The maximum gap near the Fermi level and substitution energy shown in the table for 8 point defects in crystals that contain sulfur are not measured but computed, using r2SCAN as implemented in GPAW.

```
crystal     crystal structure                      defect  max. gap near the Fermi level (eV)  substitution energy (eV)
CdHgS2                    R3m  Se-doped, cell of 28 atoms                                0.53                     0.100
PbS                 rock salt  Se-doped, cell of 32 atoms                                0.63                     0.079
SnSeS                  I4_1md  In-doped, cell of 24 atoms                                0.83                     0.380
ZnCu2GeS4                 I-4  In-doped, cell of 32 atoms                                0.94                    −0.368
CuBS2                   I-42d  Ge-doped, cell of 32 atoms                                1.01                     2.002
Zn2Cd3HgS6                 Cm  In-doped, cell of 36 atoms                                1.30                     0.963
ZnS                       R3m  Te-doped, cell of 30 atoms                                2.34                     1.335
ZnGa2S4                   I-4  Si-doped, cell of 35 atoms                                2.82                     2.476
```

On the whole, the substitution energy and the maximum gap near the Fermi level rise together: where the substitution energy is higher, the maximum gap near the Fermi level is mostly larger too, with some exceptions. Se-doped CdHgS2 and In-doped ZnCu2GeS4 run against this tendency. Se-doped CdHgS2 has the higher substitution energy (0.100 eV against −0.368 eV), while its maximum gap near the Fermi level of 0.53 eV is smaller than the 0.94 eV of In-doped ZnCu2GeS4. The maximum gap near the Fermi level ranges from 0.53 eV for Se-doped CdHgS2 up to 2.82 eV for Si-doped ZnGa2S4, so these two crystals mark the smallest and the largest maximum gap near the Fermi level in the table.

The defect energies refer to neutral defects, with atoms exchanged with the pure elements.